**The net spin moment per atom and volume per atom of crystals that contain titanium**

Calculations with rev-vdW-DF2 in VASP supplied the net spin moment per atom and volume per atom for the 7 crystals that contain titanium listed here.

```
crystal   structure  net moment per atom (μB)  volume per atom (Å³)
TiTe2          Pa-3                      0.06                 26.34
TiFeCl6          R3                      0.50                 22.54
TiCl3           R-3                      0.25                 22.36
TiVPtSe6       P3m1                      0.12                 21.14
TiVSe3S        P3m1                      0.16                 19.94
TiCrS4         P2/m                      0.35                 17.63
Ti3VO6           R3                      0.09                 10.29
```

Knowing the net spin moment per atom of one of these crystals says little about its volume per atom. Averaged over the 3 crystals that contain vanadium, the volume per atom is 17.12 Å³. For the remainder, the average is 22.22 Å³. The volume per atom ranges from 10.29 Å³ for Ti3VO6 to 26.34 Å³ for TiTe2.